Point defects in crystals that contain tin: outward shift of the neighbours and maximum shift of a host atom

Here we list 16 point defects in crystals that contain tin together with their outward shift of the neighbours and maximum shift of a host atom. The values are results of PBEsol calculations that we run in VASP 6.6.1.

```
crystal	crystal structure	defect	mean outward shift of neighbours (Å)	max. shift of a host atom (Å)
Ba2TiSnO6	Amm2	O vacancy (next to 1 Ti), cell of 29 atoms	0.319	0.32
Li2WSnO6	R3	W vacancy, cell of 39 atoms	0.219	0.38
Si3GeSn2	Cm	Sn-on-Si antisite (site 4 of 6), cell of 24 atoms	0.151	0.19
Si3Ge5Sn2	Imm2	Sn-on-Ge antisite (site 3 of 3), cell of 30 atoms	0.135	0.14
Na2MgSn	P6_3/mmc	Mg vacancy, +1.5% biaxial strain in the (0001) plane, cell of 31 atoms	0.106	0.24
Ge3Sn3N8	R-3m	Sn-on-Ge antisite, cell of 28 atoms	0.099	0.11
Au5Sn	R32	Sn-on-Au antisite (next to 9 Au and 3 Sn), cell of 24 atoms	0.037	0.16
TiPtSn	half-Heusler	Ti-on-Pt antisite, cell of 24 atoms	0.025	0.06
GeSn5N8	F-43m	N vacancy (next to 1 Ge and 3 Sn), cell of 27 atoms	0.016	0.10
Hf2SiSnO8	Immm	Sn-on-Hf antisite, cell of 36 atoms	0.007	0.03
Ti2SnPb3O9	P4mm	Sn-on-Pb antisite (8-fold site), cell of 30 atoms	-0.020	0.04
CsRbSnBr6	F-43m	Sn vacancy, cell of 35 atoms	-0.133	0.76
Ge7Sn3	R3m	Ge-on-Sn antisite (site 1 of 3), cell of 30 atoms	-0.139	0.18
SiGeSn2O8	I-4	Ge-on-Sn antisite (4-fold site), cell of 24 atoms	-0.160	0.23
Si5Sn	Fmm2	Si-on-Sn antisite (site 2 of 2), cell of 36 atoms	-0.180	0.20
Sn	P6_3/mmc	Sn vacancy (site 1 of 2), cell of 31 atoms	-0.551	0.81
```

We find no clear link between maximum shift of a host atom and outward shift of the neighbours in these data. The Sn vacancy in Sn shows the largest maximum shift of a host atom in the table, at 0.81 Å, while the Sn-on-Hf antisite in Hf2SiSnO8 has the smallest, at 0.03 Å.